Crystals that contain phosphorus: calculated volume per atom, density and maximum atomic spin moment

For 9 crystals that contain phosphorus, the table reports volume per atom, density and maximum atomic spin moment as obtained from calculations with PBE. These calculations were carried out in the unnamed plane-wave code. The column of mean atomic masses is derived from the formulas, not from the calculations.

```
crystal     structure  volume per atom (Å³)  density (g/cm³)  max. spin moment of an atom (μB)  mean atomic mass (u)
Mn3SnP           R-3m                16.652              6.3                              2.67                    63
Ce2TaPO8           Cm                12.455              6.9                              0.89                    52
TiMnAsP          P3m1                15.564              5.6                              2.61                    52
Cu4P2O9           P-1                12.162              4.2                              0.60                    31
FeCo3Ni2P4         Pm                11.694              6.7                              0.63                    47
Mn3Cu3SbP2        P-6                13.964              7.1                              2.77                    60
Mn3GaP          Pm-3m                16.860              5.2                              3.02                    53
Mn3Ni3BiP2        P-6                13.513              8.4                              2.78                    68
Mn3Ru3AsP2      P-62m                13.910              8.0                              3.44                    67
```

Across the table, the density is highest for Mn3Ni3BiP2 and lowest for Cu4P2O9. The two values are 8.4 g/cm³ and 4.2 g/cm³. In most cases, a higher density goes with a higher mean atomic mass. FeCo3Ni2P4 runs against this tendency when compared with Mn3GaP. Its density is higher, with 6.7 g/cm³ as opposed to 5.2 g/cm³. Its mean atomic mass, however, is lower, with 47 u as opposed to 53 u. The lower density of Mn3GaP follows from the room its atoms occupy. Its volume per atom is 16.860 Å³, against 11.694 Å³ for FeCo3Ni2P4. The heavier atoms of Mn3GaP do not offset this.

Volumes from PBE tend to exceed measured values a little. As a result, the calculated densities are slightly low. Such results say nothing about whether each crystal can actually be made. Some of the crystals have so far been described only on paper.